Calculated Poisson's ratio and longitudinal speed of sound for crystals of space group R3m

The table lists 13 crystals of space group R3m with their Poisson's ratio and longitudinal speed of sound. We calculated these values with MACE-MPA-0, using MACE. We list the mean atomic mass for reference. It derives from the formula, not from the calculations.

```
crystal      Poisson's ratio  mean atomic mass (u)  longitudinal speed of sound (km/s)
Bi5Sb3                0.3493                 176.3                               2.373
Sn4Se7S               0.2600                  88.3                               3.355
ZrTaSiN               0.3550                  78.6                               4.551
Sn4SeSO6              0.2851                  56.8                               4.654
Zn3Be2Se4S            0.2953                  56.2                               4.836
NbWSiC                0.3432                  79.2                               5.033
CoNi3Cu4              0.3099                  61.1                               5.401
ZrNbSiN               0.3334                  56.6                               5.406
ZrVSiN                0.3647                  46.1                               5.566
MgCuO2                0.3800                  30.0                               6.209
MgGa4CdO8             0.3393                  38.8                               6.354
ZnAlGa3CdO8           0.3237                  38.7                               6.529
Si6PbC7               0.2483                  32.8                               8.960
```

In most cases, the crystals with a higher mean atomic mass have a lower longitudinal speed of sound. Compare NbWSiC with Sn4SeSO6. The mean atomic mass is higher for NbWSiC (79.2 u against 56.8 u). The longitudinal speed of sound is higher for NbWSiC (5.033 km/s against 4.654 km/s). The longitudinal speed of sound decreases monotonically in ZrVSiN 5.566 km/s, ZrNbSiN 5.406 km/s, ZrTaSiN 4.551 km/s, where one element goes down its group. Whether every crystal here can be made is not settled by such calculations. Some of them are known only on paper.